In this exercise we work with 6 crystals of the CsCl type that contain zirconium, whose mean nearest-neighbour distance and Fermi velocity were computed at the PBEsol level in the unnamed plane-wave code.

| crystal | mean nearest-neighbour distance (Å) | mean Fermi velocity (×10⁵ m/s) |
|---|---|---|
| ZrAg | 2.94 | 2.9 |
| LiZr | 2.88 | 3.3 |
| ZrTa | 2.94 | 4.4 |
| ZrMo | 2.86 | 4.7 |
| ZrPt | 2.87 | 5.7 |
| ZrOs | 2.81 | 9.4 |

As a rule, though not without exceptions, a larger mean nearest-neighbour distance goes with a lower Fermi velocity in this table. Against the tendency, ZrTa combines a larger mean nearest-neighbour distance than LiZr (2.94 Å against 2.88 Å) with a Fermi velocity that is higher (4.4 ×10⁵ m/s against 3.3 ×10⁵ m/s).